### Density, lattice parameter a and formation energy for a set of crystals of space group P6/mmm that contain copper

Using Quantum ESPRESSO with PBEsol, we calculated the density, lattice parameter a and formation energy of 7 crystals of space group P6/mmm that contain copper. Here are the numbers. We list the mean atomic mass for reference. It is taken from the formula rather than computed.

| crystal | density (g/cm³) | mean atomic mass (u) | a (Å) | formation energy (eV/atom) |
|---|---|---|---|---|
| Li4CuAsF3 | 3.3 | 25 | 5.17 | −1.64 |
| CaCu5 | 6.9 | 60 | 5.01 | −0.11 |
| SrCu5 | 7.4 | 68 | 5.16 | −0.05 |
| LaCu2 | 7.5 | 89 | 4.27 | −0.17 |
| YCu5 | 7.9 | 68 | 4.95 | −0.19 |
| LaCu5 | 8.4 | 76 | 5.08 | −0.14 |
| SrHfCu10 | 8.8 | 75 | 4.93 | −0.01 |

Broadly speaking, the crystals whose mean atomic mass is higher are the ones whose lattice parameter a is smaller. For LaCu5 against YCu5 it works the other way: the higher mean atomic mass belongs to LaCu5 (76 u against 68 u), but the lattice parameter a of LaCu5 is larger (5.08 Å against 4.95 Å). The lattice parameter a is largest for Li4CuAsF3 (5.17 Å) and smallest for LaCu2 (4.27 Å).